### Crystals of space group Pm-3m: net spin moments per atom

We calculated the net spin moments per atom of 8 crystals of space group Pm-3m with HSE06, using the unnamed plane-wave code. The values are collected below. The crystal structures were relaxed beforehand with PBE. The column for mean atomic mass is taken from the formula of each crystal rather than calculated.

| crystal | mean atomic mass (u) | net moment per atom (μB) |
|---|---|---|
| SrCo3O4 | 41.1 | 1.125 |
| Fe4N | 47.5 | 2.246 |
| Mn4P | 50.1 | 3.065 |
| Eu3CoO4 | 72.4 | 2.770 |
| SrEu3O4 | 75.9 | 2.625 |
| Ba3EuO4 | 78.5 | 0.875 |
| Eu3CdO4 | 79.0 | 2.604 |
| BaEu3O4 | 82.2 | 2.625 |

Of all entries, Mn4P reaches the largest net spin moment per atom with 3.065 μB, while Ba3EuO4 stays at 0.875 μB, the smallest value listed. Knowing the net spin moment per atom of a crystal in this table says little about its mean atomic mass.